The following data cover 11 crystals that contain silver. Their Fermi velocity and density of states near the Fermi level were calculated with LDA, using SIESTA. Before these calculations, the crystal structures were relaxed with PBEsol. The mean atomic mass requires no calculation, being determined by the formula.

```
crystal             mean atomic mass (u)  mean Fermi velocity (×10⁵ m/s)  DOS within 0.2 eV of the Fermi level (states/eV per atom)
TiAg3 (Cu3Au type)                    93                             2.4                                                       1.41
CoAg (P4/mmm)                         83                             2.6                                                       1.37
CoAg (WC type)                        83                             2.7                                                       1.34
NiAgRu2 (R-3m)                        92                             3.1                                                       1.33
TiAlCoAg (Pmmm)                       60                             3.1                                                       0.89
InAgSeS (R3m)                         83                             4.1                                                       0.27
Ag3Rh (P-6m2)                        107                             4.6                                                       0.73
AgMo (WC type)                       102                             6.0                                                       0.73
Al3Ag (P-6m2)                         47                             9.3                                                       0.37
Al2CuAg (Pmmm)                        56                            10.6                                                       0.29
Ag3Au (Cu3Au type)                   130                            11.1                                                       0.25
```

The Fermi velocities and densities of states near the Fermi level broadly run in opposite directions: crystals with a higher Fermi velocity mostly show a lower density of states near the Fermi level. One departure from the tendency involves AgMo and InAgSeS. Although AgMo has the higher Fermi velocity of the two, at 6.0 ×10⁵ m/s against 4.1 ×10⁵ m/s, its density of states near the Fermi level of 0.73 states/eV per atom is higher than the 0.27 states/eV per atom of InAgSeS. At 1.41 states/eV per atom, the density of states near the Fermi level of TiAg3 is the highest in the table. The density of states near the Fermi level of Ag3Au, at 0.25 states/eV per atom, is the lowest.